### Calculated minimum direct gaps of crystals of two elements

Listed below are 11 crystals of two elements with their minimum direct gaps, as obtained from r2SCAN calculations in VASP. Structures: relaxed with PBEsol prior to the calculations reported here. The mean atomic mass is not a calculated result. It follows from the chemical formula.

| crystal | structure | mean atomic mass (u) | minimum direct gap (eV) |
|---|---|---|---|
| Ge3N4 | Fd-3m | 39.13 | 2.7 |
| ZnO | P4_2/mnm | 40.69 | 1.2 |
| Na3Sb | P6_3/mmc | 47.68 | 1.0 |
| Si3Sn | Fmm2 | 50.74 | 0.5 |
| RuS2 | Pa-3 | 55.06 | 1.0 |
| SnS2 | Fd-3m | 60.94 | 1.6 |
| RuSi | P2_13 | 64.58 | 0.4 |
| Au2O3 | Fdd2 | 88.39 | 1.5 |
| Bi2O3 | R-3c | 93.19 | 2.9 |
| Ca3Bi2 | P-3m1 | 107.64 | 0.8 |
| In2Te5 | I4/m | 123.95 | 1.1 |

Sorting the entries by minimum direct gap does not bring the mean atomic mass into any clear order. Mean minimum direct gap: 1.9 eV for the 3 crystals that contain oxygen, 1.1 eV for the rest. RuSi has the smallest minimum direct gap in the table, at 0.4 eV. The largest minimum direct gap, 2.9 eV, is found for Bi2O3.